For 9 nitrogen-doped crystals, the distance to the site's neighbours and substitution energy were calculated with MACE-MPA-0 using MACE 0.3.16, and the values are given below.

\begin{tabular}{lrrrr}
\hline
crystal & crystal structure & defect & mean distance to neighbours (Å) & substitution energy (eV) \\
\hline
HfTiC2 & R-3m & N-doped, cell of 28 atoms & 2.2585 & -2.01 \\
SiC & R3m & N-doped, cell of 40 atoms & 1.9496 & -1.04 \\
GeSn2C & Pmn2\_1 & N-doped, cell of 32 atoms & 2.2895 & -0.97 \\
Si3GeC2 & I-4m2 & N-doped, cell of 30 atoms & 1.9543 & -0.51 \\
SrHfB2C2 & P-3m1 & N-doped, cell of 24 atoms & 1.8326 & 0.65 \\
YSc3B8 & P6/mmm & N-doped, cell of 24 atoms & 1.7886 & 1.28 \\
In2Ni3Se2 & R-3m & N-doped, cell of 28 atoms & 1.8732 & 1.57 \\
NaTlO2 & R-3m & N-doped, cell of 28 atoms & 2.4438 & 4.24 \\
SnO2 & P4\_2/mnm & N-doped, −0.8\% biaxial strain in the (001) plane, cell of 24 atoms & 2.0459 & 4.42 \\
\hline
\end{tabular}

The highest substitution energy in the table is found for N-doped SnO2 (4.42 eV), the lowest for N-doped HfTiC2 (-2.01 eV). Across these crystals, the distance to the site's neighbours gives no clear indication of the substitution energy.